Here we give the minimum direct gap and ionisation energy for 10 films with (0001) faces. These are calculated values, obtained with HSE06@PBE in GPAW. The structures were not relaxed with the method used for these calculations. They come from an earlier relaxation with PBE.

| crystal | crystal structure | film | minimum direct gap (eV) | ionisation energy (eV) |
|---|---|---|---|---|
| Al5In2N7(0001) | – | 15 Å, In at the surface | 1.24 | 3.33 |
| SrCd2P2(0001) | P-3m1 | 22.0 Å | 1.38 | 4.63 |
| Si(0001) | P6_3/mmc | 15.9 Å, H-capped | 1.85 | 4.82 |
| MgSiO3(0001) | R-3 | 4.6 Å | 4.93 | 5.88 |
| Rh2O3(0001) | R-3c | 9.3 Å | 1.73 | 6.02 |
| AlN(0001) | P6_3/mmc | 10.4 Å | 4.58 | 6.20 |
| Ge3N4(0001) | – | 8 Å, N at the surface | 1.86 | 6.78 |
| Si2SeO3(0001) | – | 7 Å, Se at the surface | 3.45 | 7.14 |
| SnO2(0001) | P3_121 | 6.4 Å | 2.95 | 9.38 |
| GeO2(0001) | P3_121 | 9.6 Å | 5.15 | 9.62 |

Al5In2N7(0001) and GeO2(0001) mark the lower and upper limits of the minimum direct gap, with 1.24 eV and 5.15 eV respectively. There is a general trend for the ionisation energy and the minimum direct gap to rise together, although it does not hold for every crystal. The rule does not hold for every pair. Although Ge3N4(0001) has the higher ionisation energy (6.78 eV, compared with 5.88 eV for MgSiO3(0001)), its minimum direct gap of 1.86 eV is smaller than the 4.93 eV of MgSiO3(0001). The 5 crystals that contain oxygen have a mean minimum direct gap of 3.64 eV, compared with 2.18 eV for the rest.